Band gaps across crystals of space group P3m1 that contain phosphorus

I ran LDA calculations in CP2K 2026.2 for 11 crystals of space group P3m1 that contain phosphorus, and the table collects the resulting band gaps. All structures used here come from an earlier relaxation with PBE. The mean atomic mass in the table is not a calculated result. It follows directly from the formula.

```
crystal    mean atomic mass (u)  band gap (eV)
Al2AsP                     40.0          1.674
Al3InP4                    40.0          1.382
AlGaBP3                    33.4          0.694
YGaP2                      55.1          0.534
B3P2N                      18.1          0.513
AlIn2AsP2                  65.6          0.247
AlGaPN                     35.4          0.000
Al2Ga2PN3                  33.3          0.000
Ga2PN                      46.1          0.000
AlCo2Ag2P                  65.3          0.000
In3AsP2                    80.2          0.000
```

With mean atomic masses of 33.4 u and 33.3 u, AlGaBP3 and Al2Ga2PN3 are very close in mean atomic mass. Their band gaps, 0.694 eV and 0.000 eV, are not. In this table there is no clear relation between the mean atomic mass and the band gap. Splitting the table helps here: the 4 crystals that contain nitrogen average 0.128 eV in band gap, the others 0.647 eV.